### Table of electron affinity and minimum direct gap for films with (11-20) faces

Below are the electron affinity and minimum direct gap for 19 films with (11-20) faces. All values were calculated with PBEsol using GPAW. The crystal structures were relaxed beforehand with PBE, a different method from the one used for these values.

| crystal | crystal structure | film | electron affinity (eV) | minimum direct gap (eV) |
|---|---|---|---|---|
| Cd3Hg3Te2S4(11-20) | – | 7 Å, S at the surface | 5.0 | 0.603 |
| ZnCdO2(11-20) | P3m1 | 6.9 Å | 5.0 | 0.901 |
| CdHgS2(11-20) | R3m | 10.5 Å | 4.9 | 0.937 |
| AlInP2(11-20) | R3m | 10.1 Å | 4.4 | 1.382 |
| Ga2SbAs(11-20) | P3m1 | 10.6 Å | 4.1 | 0.718 |
| MgCd3Te2Se2(11-20) | P3m1 | 9.0 Å | 4.0 | 1.608 |
| GaAlP2(11-20) | P3m1 | 9.7 Å | 4.0 | 1.901 |
| GaP(11-20) | wurtzite | 7.8 Å | 3.9 | 1.912 |
| GaAlSb2(11-20) | P3m1 | 4.4 Å | 3.8 | 1.432 |
| GaInAs2(11-20) | R3m | 4.2 Å | 3.7 | 1.685 |
| Ga3Sb2As(11-20) | P3m1 | 4.3 Å | 3.7 | 1.480 |
| GaAlN2(11-20) | P3m1 | 7.9 Å | 3.7 | 2.066 |
| Sn3Te2Se(11-20) | P-3m1 | 4.5 Å | 3.6 | 1.159 |
| AlBPN(11-20) | P3m1 | 7.9 Å | 3.5 | 1.685 |
| Zn4TeSe2S(11-20) | P3m1 | 4.1 Å | 3.0 | 2.971 |
| Si2GeSn(11-20) | R3m | 4.1 Å, H-capped | 2.9 | 1.998 |
| BN(11-20) | wurtzite | 6.4 Å | 2.9 | 3.945 |
| NaBiF4(11-20) | R-3m | 6.2 Å | 2.7 | 3.786 |
| CsRbICl(11-20) | R3m | 10.2 Å | 1.6 | 3.534 |

A larger electron affinity mostly goes with a smaller minimum direct gap in this table. The tendency does not hold for GaAlP2(11-20) and Sn3Te2Se(11-20): GaAlP2(11-20) has the larger electron affinity, 4.0 eV against 3.6 eV, but a larger minimum direct gap, 1.901 eV against 1.159 eV. The 4 crystals that contain cadmium have a mean electron affinity of 4.7 eV. For the others, the mean is 3.4 eV.